**Computed values of elastic constant C33, elastic constant C11 and mean nearest-neighbour distance across crystals that contain mercury**

Calculations with PBE in CP2K were carried out for 6 crystals that contain mercury. The table gives the resulting elastic constant C33, elastic constant C11 and mean nearest-neighbour distance.

| crystal | C33 (GPa) | C11 (GPa) | mean nearest-neighbour distance (Å) |
|---|---|---|---|
| CdHg2S3 (P3m1) | 83 | 78.3 | 2.59 |
| CdHg2Se3 (P3m1) | 70 | 66.9 | 2.71 |
| HgPbTeSe (R3m) | 35 | 35.9 | 2.85 |
| HgPbS2 (R-3m) | 82 | 76.5 | 2.86 |
| HgPt (P4/mmm) | 185 | 206.7 | 2.92 |
| SrHgTe2 (R-3m) | 56 | 41.3 | 3.19 |

The mean nearest-neighbour distance ranges from 2.59 Å for CdHg2S3 to 3.19 Å for SrHgTe2. For the crystals listed, the elastic constant C11 gives no reliable indication of the mean nearest-neighbour distance.